We report the density and volume per atom of 12 elemental crystals. Each value was calculated with PBE, as implemented in VASP 6.6.1.

| crystal | structure | density (g/cm³) | volume per atom (Å³) |
|---|---|---|---|
| B | diamond | 2.16 | 8.32 |
| B | P-4m2 | 1.90 | 9.45 |
| Be | Pmmm | 1.51 | 9.90 |
| Mn | Pm-3m | 7.65 | 11.93 |
| Si | Pmna | 1.75 | 26.62 |
| Cd | Pmmm | 6.77 | 27.56 |
| As | P-1 | 4.18 | 29.73 |
| Y | P6_3/mmc | 4.50 | 32.81 |
| Tm | fcc | 8.22 | 34.13 |
| Nd | hcp | 6.95 | 34.44 |
| Hg | I-42d | 9.56 | 34.83 |
| Yb | hcp | 7.01 | 41.00 |

Where the volume per atom is larger, the density is usually higher too. The trend does not hold for Y and Mn. Although the volume per atom of Y is larger (32.81 Å³ compared with 11.93 Å³), its density is lower, at 4.50 g/cm³ against 7.65 g/cm³.

The density is obtained as mean atomic mass over volume per atom. For masses in u and volumes in Å³, the factor 1.6605 converts the result to g/cm³. Values of the volume per atom lie between 8.32 Å³, for B (diamond), and 41.00 Å³, for Yb.

Volumes from PBE are usually slightly larger than measured ones, so the densities are slightly too low.